**Calculated minimum direct gaps of crystals that contain oxygen**

We calculated the minimum direct gaps of 10 crystals that contain oxygen with HSE06. The calculations were run in the unnamed plane-wave code. The results are in the table. The structures used here come from an earlier relaxation with PBEsol. The mean atomic mass is fixed by the formula. The calculations do not change it.

\begin{tabular}{lrrr}
\hline
crystal & structure & minimum direct gap (eV) & mean atomic mass (u) \\
\hline
YScSi2O7 & C2 & 6.81 & 27.5 \\
MgO & rock salt & 6.50 & 20.2 \\
Si3SnO8 & R3m & 5.06 & 27.6 \\
HfTiO4 & Pc & 4.71 & 48.4 \\
MgZnO2 & C2/m & 4.30 & 30.4 \\
Ta3NbO10 & Amm2 & 4.27 & 56.8 \\
NbInO4 & P-4m2 & 3.74 & 45.3 \\
KLaTaBiO6 & P4mm & 2.94 & 66.4 \\
Hf2TiGeO8 & Pmm2 & 2.87 & 50.5 \\
HfWO5 & Pmc2\_1 & 2.02 & 63.2 \\
\hline
\end{tabular}

YScSi2O7 has the largest minimum direct gap in the table, at 6.81 eV. HfWO5 has the smallest minimum direct gap, at 2.02 eV. There is a trend in the table. Crystals with a larger minimum direct gap tend to have a lower mean atomic mass. An exception is YScSi2O7. Its minimum direct gap is larger than that of MgO, at 6.81 eV against 6.50 eV. Its mean atomic mass is higher, though, at 27.5 u against 20.2 u. 3 crystals in the table contain hafnium. Their mean minimum direct gap is 3.20 eV. The other crystals have a mean minimum direct gap of 4.80 eV. Compare MgZnO2 and Ta3NbO10. Their minimum direct gap is nearly equal, at 4.30 eV and 4.27 eV. Their mean atomic mass differs clearly, at 30.4 u and 56.8 u. We cannot tell from these calculations whether every crystal here can be made. Some are only on paper.